We calculated the formation energy and minimum direct gap of 9 crystals that contain sulfur. The method was r2SCAN. The program was GPAW 26.7.0. The results are collected in the table below. The mean atomic mass was not computed by the program. It is simply worked out from the formula.

| crystal | formation energy (eV/atom) | mean atomic mass (u) | minimum direct gap (eV) |
|---|---|---|---|
| Pb10SeS9 (C2/m) | -0.68 | 122 | 0.632 |
| Zn6TeSeS4 (P3m1) | -0.86 | 61 | 0.748 |
| Ge2Sn6Te2Se5S (Pm) | -0.32 | 96 | 1.034 |
| Au3AsS3 (R3m) | 0.26 | 109 | 1.058 |
| AgSbSeS (R3m) | -0.12 | 85 | 1.106 |
| SrLi4CS (P-6m2) | -0.23 | 23 | 1.269 |
| Cs2LiVS4 (Fddd) | -1.45 | 56 | 1.875 |
| MgSc2S4 (spinel) | -2.10 | 35 | 2.014 |
| Na2SrGeS4 (I-42m) | -1.36 | 42 | 2.925 |

Now compare the minimum direct gap with the mean atomic mass. Crystals with a larger minimum direct gap mostly have a lower mean atomic mass. This is a tendency, not a strict rule. Take Au3AsS3 and Zn6TeSeS4 as a counterexample. Their minimum direct gap values are 1.058 eV and 0.748 eV. Their mean atomic mass values are 109 u and 61 u. So Au3AsS3 has the larger minimum direct gap, but its mean atomic mass is higher.

Likewise, Na2SrGeS4 and SrLi4CS do not fit the tendency. The minimum direct gap of Na2SrGeS4, 2.925 eV, is larger than the 1.269 eV of SrLi4CS. Even so, Na2SrGeS4 has the higher mean atomic mass. Its value is 42 u, while SrLi4CS has 23 u. Take the 4 crystals that contain selenium. Their minimum direct gap averages 0.880 eV. The other crystals average 1.828 eV.